Data on sheets that contain oxygen: mean nearest-neighbour distance, layer spacing and energy above the bulk

This table collects the calculated mean nearest-neighbour distance, layer spacing and energy above the bulk of 10 sheets that contain oxygen. All values come from MACE-MPA-0+D3(BJ) calculations carried out in MACE 0.3.16.

```json
[
  {"crystal": "AsPO4", "form": "2 layers", "mean nearest-neighbour distance (Å)": 1.60, "layer spacing (Å)": 4.29, "energy above the bulk (J/m²)": 0.832},
  {"crystal": "V2O5", "form": "2 layers", "mean nearest-neighbour distance (Å)": 1.72, "layer spacing (Å)": 4.49, "energy above the bulk (J/m²)": 0.434},
  {"crystal": "As2O3", "form": "2 layers", "mean nearest-neighbour distance (Å)": 1.82, "layer spacing (Å)": 6.63, "energy above the bulk (J/m²)": 0.437},
  {"crystal": "Hg4TeSO8", "form": "2 layers", "mean nearest-neighbour distance (Å)": 1.82, "layer spacing (Å)": 4.82, "energy above the bulk (J/m²)": 0.704},
  {"crystal": "Ge2CO2", "form": "3 layers", "mean nearest-neighbour distance (Å)": 1.86, "layer spacing (Å)": 6.26, "energy above the bulk (J/m²)": 0.789},
  {"crystal": "Nb2O5", "form": "2 layers", "mean nearest-neighbour distance (Å)": 1.86, "layer spacing (Å)": 7.18, "energy above the bulk (J/m²)": 0.487},
  {"crystal": "ZnSn3O4", "form": "3 layers", "mean nearest-neighbour distance (Å)": 2.11, "layer spacing (Å)": 4.80, "energy above the bulk (J/m²)": 0.477},
  {"crystal": "Li4I2O", "form": "2 layers", "mean nearest-neighbour distance (Å)": 2.22, "layer spacing (Å)": 7.55, "energy above the bulk (J/m²)": 0.495},
  {"crystal": "Cu2Bi2SeSO2", "form": "3 layers", "mean nearest-neighbour distance (Å)": 2.35, "layer spacing (Å)": 8.53, "energy above the bulk (J/m²)": 2.303},
  {"crystal": "BiBrO", "form": "3 layers", "mean nearest-neighbour distance (Å)": 2.62, "layer spacing (Å)": 7.95, "energy above the bulk (J/m²)": 0.331}
]
```

In this table the mean nearest-neighbour distance and the energy above the bulk show no clear relation. The energy above the bulk ranges from 0.331 J/m² for BiBrO to 2.303 J/m² for Cu2Bi2SeSO2.